**Computed bulk modulus, mean nearest-neighbour distance, elastic constant C11 and transverse speed of sound for crystals that contain calcium**

The bulk modulus, mean nearest-neighbour distance, elastic constant C11 and transverse speed of sound in this table rest on calculations with PBEsol in Quantum ESPRESSO and cover 9 crystals that contain calcium.

```
crystal,structure,bulk modulus (GPa),mean nearest-neighbour distance (Å),C11 (GPa),transverse speed of sound (km/s)
SrCa2As2,P-3m1,40,2.967,72.2,2.5
SrCa2Se3,P-3m1,50,2.971,90.2,2.8
Ca4SbAsO,I4mm,54,2.598,116.6,3.2
CaGaGeH,P3m1,57,2.077,151.8,3.1
CaSi2,CdI2 type,63,2.586,141.5,3.6
CaWO4,I4_1/amd,80,1.878,151.6,2.3
Ba2CaB2O6,R-3m,88,1.726,175.7,2.0
CaLi2SiO4,I-42m,98,1.815,226.8,4.3
CaZrO3,cubic perovskite,167,2.217,353.9,4.5
```

- As a rule, the elastic constant C11 is lower where the mean nearest-neighbour distance is larger, with some exceptions.
- One exception involves CaZrO3 and CaWO4. The mean nearest-neighbour distance of CaZrO3 (2.217 Å) exceeds that of CaWO4 (1.878 Å), while its elastic constant C11 (353.9 GPa) is higher than that of CaWO4 (151.6 GPa).
- At 2.971 Å, the mean nearest-neighbour distance of SrCa2Se3 is the largest in the table. The smallest mean nearest-neighbour distance belongs to Ba2CaB2O6, with 1.726 Å.